For 8 crystals of space group P-6m2, the band gaps given here come from PBE+D4 calculations run in CP2K 2026.2. The crystal structures were relaxed beforehand with PBE+D3(BJ). The mean atomic mass needs no calculation of the crystal and is derived from the formula alone.

| crystal | mean atomic mass (u) | band gap (eV) |
|---|---|---|
| AlB5N6 | 13.8 | 3.106 |
| AlB5P6 | 22.2 | 0.519 |
| AlB5As6 | 44.2 | 0.415 |
| AlBPN | 20.7 | 0.146 |
| AlBAsN | 31.7 | 0.000 |
| In2SbBr | 107.8 | 0.000 |
| In2PN | 68.7 | 0.000 |
| AlB5Sb6 | 67.6 | 0.000 |

Crystals with a higher mean atomic mass mostly have a smaller band gap, though not without exception. AlB5P6 and AlBPN go against this tendency: AlB5P6 has the higher mean atomic mass (22.2 u against 20.7 u), yet its band gap is larger (0.519 eV against 0.146 eV).